The table lists 6 point defects in crystals that contain nitrogen with their maximum atomic spin moment and maximum gap near the Fermi level. All values come from HSE06 calculations run in VASP 6.6.1. The geometries were fixed in advance. They had been relaxed with PBEsol.

<table>
<tr><th>crystal</th><th>crystal structure</th><th>defect</th><th>max. spin moment of an atom (μB)</th><th>max. gap near the Fermi level (eV)</th></tr>
<tr><td>LiH2N</td><td>I-4</td><td>Li vacancy (4-fold site), cell of 31 atoms</td><td>0.18</td><td>3.953</td></tr>
<tr><td>Si3N4</td><td>P6_3/m</td><td>N vacancy (site 1 of 2), cell of 41 atoms</td><td>0.11</td><td>3.132</td></tr>
<tr><td>BN</td><td>wurtzite</td><td>H interstitial, cell of 37 atoms</td><td>0.36</td><td>3.088</td></tr>
<tr><td>AlN</td><td>Cmc2_1</td><td>12.5% Cd, +3% biaxial strain in the (10-10) plane</td><td>0.24</td><td>3.081</td></tr>
<tr><td>Ge2SiN4</td><td>P2_1/m</td><td>Ge vacancy (site 2 of 2), cell of 27 atoms</td><td>0.61</td><td>1.661</td></tr>
<tr><td>Si2GeN4</td><td>P2_1/m</td><td>25% Sb</td><td>0.30</td><td>0.839</td></tr>
</table>

- The Li vacancy in LiH2N has the largest maximum gap near the Fermi level here, 3.953 eV. Si2GeN4 with 25% Sb has the smallest, 0.839 eV.
- The maximum atomic spin moment and the maximum gap near the Fermi level tend to go opposite ways. A larger maximum atomic spin moment usually comes with a smaller maximum gap near the Fermi level. There can be exceptions.
- The Li vacancy in LiH2N and the N vacancy in Si3N4 break the pattern. The maximum atomic spin moment of the Li vacancy in LiH2N is larger: 0.18 μB against 0.11 μB. But its maximum gap near the Fermi level is larger: 3.953 eV against 3.132 eV.
- 3 of the crystals contain silicon. Their average maximum gap near the Fermi level comes to 1.877 eV. The other crystals average 3.374 eV.